**Effective electron mass, band gap and effective hole mass across crystals that contain aluminium**

The table lists the effective electron mass, band gap and effective hole mass of 11 crystals that contain aluminium, calculated with PBE+D3(BJ) in SIESTA. Geometries were relaxed with PBEsol before the runs reported here. No calculation is needed for the mean atomic mass, which the formula fixes.

\begin{tabular}{lrrrr}
\hline
crystal & electron mass (mₑ) & band gap (eV) & hole mass (mₑ) & mean atomic mass (u) \\
\hline
Al4SnO8 (C2/m) & 0.41 & 3.477 & 4.50 & 27.28 \\
Al2O3 (C2/m) & 0.38 & 4.584 & 3.81 & 20.39 \\
Al3InO6 (R3) & 0.36 & 3.727 & 2.20 & 29.18 \\
La2AlGaO6 (P4/mbm) & 0.60 & 3.538 & 1.43 & 47.05 \\
Al2GaInS6 (Pm) & 0.38 & 1.483 & 0.96 & 43.09 \\
Al2CdS4 (spinel) & 0.44 & 2.624 & 0.69 & 42.09 \\
Al2GaIn2N5 (R3m) & 0.14 & 0.879 & 0.47 & 42.34 \\
GaAlP2 (Pmc2\_1) & 0.31 & 1.428 & 0.35 & 39.66 \\
Al8Sb4As3P (R3m) & 0.13 & 0.541 & 0.21 & 59.91 \\
AlIn2AsP2 (I-4m2) & 0.09 & 1.062 & 0.18 & 65.58 \\
AlGaInAs3 (P1) & 0.05 & 0.725 & 0.12 & 72.72 \\
\hline
\end{tabular}

Crystals with a larger effective hole mass tend to have a larger band gap as well. Al4SnO8 runs against this trend: its effective hole mass is larger than that of Al3InO6 (4.50 mₑ against 2.20 mₑ), yet its band gap, at 3.477 eV, is smaller than the 3.727 eV of Al3InO6. The 4 crystals that contain oxygen have a mean band gap of 3.831 eV, the others 1.249 eV.